Calculated minimum direct gap and mean nearest-neighbour distance of crystals that contain zinc

For 11 crystals that contain zinc, the table gives the minimum direct gap and mean nearest-neighbour distance as calculated with MS2. The calculations were run in GPAW 26.7.0.

| crystal | minimum direct gap (eV) | mean nearest-neighbour distance (Å) |
|---|---|---|
| ZnSe (zinc blende) | 1.7 | 2.45 |
| Zn3Te2Se (P3m1) | 1.0 | 2.53 |
| ZnCdHgTe3 (P3m1) | 0.4 | 2.72 |
| ZnS (P6_3mc) | 2.5 | 2.33 |
| ZnSO4 (I-4) | 5.6 | 1.56 |
| ZnIn2S4 (spinel) | 1.9 | 2.44 |
| Zn2TeSe (R3m) | 0.9 | 2.49 |
| Zn4TeSeS2 (Cm) | 1.3 | 2.39 |
| MgZnSeS (P3m1) | 2.2 | 2.43 |
| Zn5CdSe2S4 (P3m1) | 1.7 | 2.36 |
| ZnSe (wurtzite) | 1.7 | 2.45 |

The mean nearest-neighbour distance mostly runs against the minimum direct gap, so that a larger minimum direct gap tends to come with a smaller mean nearest-neighbour distance. This does not hold for ZnSe (zinc blende) and Zn4TeSeS2. Although ZnSe (zinc blende) has the larger minimum direct gap of the two (1.7 eV against 1.3 eV), its mean nearest-neighbour distance is larger, at 2.45 Å against 2.39 Å. The mean nearest-neighbour distance ranges from 1.56 Å for ZnSO4 to 2.72 Å for ZnCdHgTe3.